**Comparison of ionisation energy, band gap and mean nearest-neighbour distance across films that contain oxygen**

For 13 films that contain oxygen, we calculated the ionisation energy, band gap and mean nearest-neighbour distance with PBE in the unnamed plane-wave code, and the results are collected below.

```
crystal          crystal structure    film  ionisation energy (eV)  band gap (eV)  mean nearest-neighbour distance (Å)
SiO2(001)                 P4_2/mnm   5.4 Å                    7.84          4.123                               1.6851
AgReO4(001)                 I4_1/a  11.6 Å                    7.45          2.449                               1.8752
HfO2(001)                   P2_1/c   7.9 Å                    7.14          4.284                               1.9981
Al2O3(10-11)                  R-3c   9.9 Å                    7.09          3.641                               1.8075
TiO2(001)                     Pnma  13.6 Å                    6.58          2.474                               1.8516
Y2Si2O7(110)                  C2/m   5.4 Å                    6.09          3.683                               1.7447
HfTiO4(100)                   C2/m   5.1 Å                    6.07          2.842                               1.9385
ScInCdO4(11-20)                R3m   8.7 Å                    5.48          1.456                               2.0964
ZrO2(100)                 P4_2/nmc   5.4 Å                    4.95          2.649                               2.0623
In2WO6(001)               P4_2/mnm  19.3 Å                    4.78          1.317                               1.9814
Y2O3(11-20)                  P-3m1   7.3 Å                    4.37          2.728                               2.1670
CaO(110)                 rock salt   6.8 Å                    3.71          2.245                               2.2421
Ba2MnO3(001)                  C2/c  19.0 Å                    2.17          0.602                               2.2097
```

There is a general tendency here: where the band gap is larger, the ionisation energy is usually higher as well. This does not hold for Y2Si2O7(110) and AgReO4(001). The band gap of Y2Si2O7(110) is larger (3.683 eV against 2.449 eV), but its ionisation energy of 6.09 eV is lower than the 7.45 eV of AgReO4(001).

Another counter-example: although Y2O3(11-20) has a larger band gap than ScInCdO4(11-20) (2.728 eV and 1.456 eV respectively), its ionisation energy is lower, at 4.37 eV compared with 5.48 eV. HfO2(001) has the largest band gap in the table, at 4.284 eV, while Ba2MnO3(001) has the smallest band gap, at 0.602 eV.